### Crystals of two elements compared by Fermi velocity, mean nearest-neighbour distance and density of states near the Fermi level

The table lists the Fermi velocity, mean nearest-neighbour distance and density of states near the Fermi level of 18 crystals of two elements, calculated with r2SCAN in the unnamed code.

| crystal | structure | mean Fermi velocity (×10⁵ m/s) | mean nearest-neighbour distance (Å) | DOS within 0.2 eV of the Fermi level (states/eV per atom) |
|---|---|---|---|---|
| AuSn3 | Cu3Au type | 9.89 | 3.2559 | 0.358 |
| ScZr3 | Cu3Au type | 3.27 | 3.2117 | 1.479 |
| InSn | Cmme | 11.03 | 3.2005 | 0.441 |
| YTe | WC type | 2.75 | 3.1189 | 1.325 |
| Ag3Sn | I4/mmm | 9.58 | 2.9842 | 0.277 |
| Ti3Au | Cu3Au type | 1.95 | 2.8664 | 1.466 |
| Au3Pd | I4/mmm | 9.88 | 2.8585 | 0.299 |
| CdAs | NiAs type | 7.68 | 2.8388 | 0.557 |
| Ta3W | P4/mmm | 5.78 | 2.8110 | 1.024 |
| AlAg | Pmmn | 9.94 | 2.7045 | 0.217 |
| TiPd2 | I4/mmm | 3.42 | 2.6688 | 0.639 |
| GaSe | zinc blende | 4.16 | 2.6435 | 0.751 |
| CoPt | WC type | 4.17 | 2.6318 | 0.871 |
| ZnPt | WC type | 8.05 | 2.6266 | 0.436 |
| Nb2Si | CdI2 type | 5.62 | 2.5321 | 0.477 |
| NbS | WC type | 5.71 | 2.5249 | 0.606 |
| Ta2C | R-3m | 3.83 | 2.1760 | 0.578 |
| ZrC2 | P6/mmm | 8.63 | 2.0665 | 0.293 |

AuSn3 and ZrC2 mark the two ends of the range in mean nearest-neighbour distance, with 3.2559 Å and 2.0665 Å. Compared crystal by crystal, density of states near the Fermi level and mean nearest-neighbour distance follow no recognizable pattern.